# Crystals of space group P4/nmm that contain bromine and their calculated lattice parameter a, band gap and density

We calculated the lattice parameter a, band gap and density of 6 crystals of space group P4/nmm that contain bromine with PBE, using CP2K, and the results are collected in the following table. The mean atomic mass is not a calculated quantity but follows directly from the chemical formula. A slight overestimate of the volume is usual for PBE, and the densities are correspondingly slightly underestimated.

```
crystal  a (Å)  band gap (eV)  density (g/cm³)  mean atomic mass (u)
BaBrF    4.558          4.865            4.961                    79
SrIBr    5.521          3.049            4.131                    98
SnIBr    5.419          1.321            4.843                   109
SrBrF    4.288          4.861            4.514                    62
PbIBr    5.474          1.556            5.972                   138
CdIBr    5.212          0.000            5.320                   106
```

There is a tendency for the mean atomic mass to increase along with the lattice parameter a: crystals with a larger lattice parameter a mostly have a higher mean atomic mass. An exception is SrIBr: its lattice parameter a (5.521 Å) is larger than that of SnIBr (5.419 Å), yet its mean atomic mass (98 u) is lower than that of SnIBr (109 u).

Comparable values of the lattice parameter a (5.521 Å for SrIBr, 5.474 Å for PbIBr) are accompanied by distinctly different values of the mean atomic mass (98 u and 138 u). The largest lattice parameter a in the table is that of SrIBr, at 5.521 Å, whereas SrBrF, at 4.288 Å, has the smallest.